Using GPAW with PW91, we obtained the effective electron mass and band gap of 10 crystals that contain carbon, listed in the table below. Before these calculations, all structures were relaxed with a different method, PBE. Unlike the other columns, the mean atomic mass comes from the formula and not from the calculations.

\begin{tabular}{lrrr}
\hline
crystal & electron mass (mₑ) & band gap (eV) & mean atomic mass (u) \\
\hline
Na2LiC3N3O3 (Cm) & 0.67 & 4.6 & 15 \\
Si2CO6 (C222) & 0.55 & 6.0 & 18 \\
CaCO3 (R-3c) & 1.89 & 5.0 & 20 \\
Si5SnC6 (P3m1) & 0.45 & 0.8 & 28 \\
SnCO4 (Cc) & 0.66 & 1.6 & 32 \\
CdCO3 (R-3c) & 0.57 & 2.6 & 34 \\
Sn2CO6 (C222) & 0.41 & 1.6 & 38 \\
Na2PtC2 (P-3m1) & 0.15 & 0.3 & 53 \\
K2PtC2 (P-3m1) & 0.27 & 0.9 & 59 \\
Rb2PtC2 (P-3m1) & 0.30 & 1.1 & 78 \\
\hline
\end{tabular}

Crystals with a larger band gap mostly have a larger effective electron mass as well. An exception appears between Si2CO6 (band gap 6.0 eV, effective electron mass 0.55 mₑ) and Na2LiC3N3O3 (band gap 4.6 eV, effective electron mass 0.67 mₑ). The band gap is larger for Si2CO6, but its effective electron mass is smaller.

Crystals that contain oxygen (6 in the table) reach a mean band gap of 3.6 eV, compared with 0.8 eV for the rest. Of all entries, Si2CO6 has the largest band gap, 6.0 eV, and Na2PtC2 the smallest, 0.3 eV.

With PW91, calculated band gaps usually fall below measured values.